We ran PBE+D3(BJ) calculations in CP2K for 8 point defects in crystals that contain selenium and report their maximum atomic spin moment and gap between filled and empty levels in the following table. We did not relax the structures with the same method: that step was done with PBEsol.

| crystal | crystal structure | defect | max. spin moment of an atom (μB) | gap between filled and empty levels (eV) |
|---|---|---|---|---|
| Al2Se3 | Cc | As-doped, cell of 30 atoms | 0.8 | 0.193 |
| Na3SbSe4 | I-43m | As-doped, cell of 32 atoms | 0.7 | 0.000 |
| SrLi4Se2I2 | P4/mmm | Te-doped, cell of 36 atoms | 0.7 | 0.214 |
| ZnSe2 | Pa-3 | Br-doped, cell of 24 atoms | 0.7 | 0.101 |
| Zn2SeS | P-4m2 | Zn-on-S antisite, cell of 32 atoms | 0.6 | 0.074 |
| CdSeO3 | Pnma | 25% Sb | 0.4 | 0.326 |
| Si4SeN4O | Cm | N vacancy (site 2 of 2), cell of 29 atoms | 0.4 | 0.026 |
| GeAsSe | – | As-on-Ge antisite (site 1 of 2), sheet, cell of 24 atoms | 0.2 | 0.100 |

Sorting by the gap between filled and empty levels does not put the maximum atomic spin moment in any recognisable order here. The largest maximum atomic spin moment belongs to As-doped Al2Se3, at 0.8 μB. The smallest belongs to the As-on-Ge antisite in GeAsSe, at 0.2 μB.